# Calculated work function and density of states near the Fermi level for films with (110) faces

For 19 films with (110) faces the table gives work function and density of states near the Fermi level. The numbers were calculated with r2SCAN, run in VASP. Before these calculations, the structures had been relaxed with PBEsol.

\begin{tabular}{lrrrr}
\hline
crystal & crystal structure & film & work function (eV) & DOS within 0.2 eV of the Fermi level (states/eV per atom) \\
\hline
CrB4(110) & Immm & 9.7 Å & 5.31 & 0.31 \\
MnCoB4(110) & Pmm2 & 4.7 Å & 5.12 & 0.44 \\
FeCo2Pt(110) & – & 8 Å, Pt at the surface & 5.25 & 0.69 \\
CoSi2(110) & fluorite & 7.5 Å & 5.04 & 0.59 \\
AlCo(110) & CsCl type & 12.0 Å & 4.93 & 0.46 \\
TiAlRu2(110) & Heusler & 6.4 Å & 4.62 & 0.59 \\
TiMoN(110) & I4\_1md & 7.4 Å & 3.44 & 0.74 \\
GeSnSb2(110) & I-42d & 8.6 Å & 4.29 & 0.42 \\
YCu(110) & CsCl type & 12.1 Å & 3.25 & 0.66 \\
TiFe(110) & – & 12 Å, Fe at the surface & 4.53 & 0.57 \\
TiH2(110) & fluorite & 6.2 Å & 3.05 & 0.58 \\
V(110) & bcc & 12.6 Å & 4.90 & 1.53 \\
Ru2SiGe(110) & P4/mmm & 6.3 Å & 4.79 & 0.50 \\
Ac(110) & – & 10 Å, Ac at the surface & 2.73 & 1.60 \\
AlInPt2(110) & – & 9 Å, In at the surface & 3.99 & 0.44 \\
Ti4CN3(110) & P4/mmm & 4.2 Å & 2.74 & 0.47 \\
AlPt(110) & – & 9 Å, Al at the surface & 4.76 & 0.36 \\
CuPtO2(110) & Pmna & 6.6 Å & 5.08 & 0.69 \\
Al5Ni4Pt(110) & P4/mmm & 8.2 Å & 4.83 & 0.45 \\
\hline
\end{tabular}

Ac(110) has the highest density of states near the Fermi level in the table, 1.60 states/eV per atom, while CrB4(110) has the lowest, 0.31 states/eV per atom. Knowing the work function here tells you little about the density of states near the Fermi level. AlCo(110) and V(110) match in work function, 4.93 eV to 4.90 eV, yet differ clearly in density of states near the Fermi level, 0.46 states/eV per atom to 1.53 states/eV per atom.